**Elastic constant C13, maximum zone-centre phonon frequency without LO shift and Young's modulus of crystals of space group R3m**

The table covers 10 crystals of space group R3m. Its columns give the elastic constant C13, maximum zone-centre phonon frequency without LO shift and Young's modulus, as calculated with optB88-vdW in CP2K 2026.2.

<table>
<tr><th>crystal</th><th>C13 (GPa)</th><th>max. phonon at Γ, no LO shift (cm⁻¹)</th><th>Young's modulus (GPa)</th></tr>
<tr><td>SnBiSbTe4</td><td>21</td><td>151</td><td>48.61</td></tr>
<tr><td>BiSbTe2Se</td><td>19</td><td>162</td><td>45.53</td></tr>
<tr><td>InSnPBr</td><td>21</td><td>195</td><td>32.75</td></tr>
<tr><td>InSe</td><td>14</td><td>215</td><td>35.24</td></tr>
<tr><td>GeSb2Te2S2</td><td>26</td><td>227</td><td>49.78</td></tr>
<tr><td>WTe2</td><td>12</td><td>229</td><td>59.36</td></tr>
<tr><td>GaInSe2</td><td>13</td><td>256</td><td>39.23</td></tr>
<tr><td>ReSeS</td><td>32</td><td>352</td><td>52.14</td></tr>
<tr><td>LiAgCl2</td><td>24</td><td>358</td><td>11.37</td></tr>
<tr><td>ReTeS</td><td>34</td><td>360</td><td>52.18</td></tr>
</table>

The Young's modulus ranges from 11.37 GPa for LiAgCl2 to 59.36 GPa for WTe2. No clear link between the maximum zone-centre phonon frequency without LO shift and the Young's modulus appears in these data. The table holds 5 crystals that contain tellurium. The mean Young's modulus is 51.09 GPa for these and 34.15 GPa for the rest.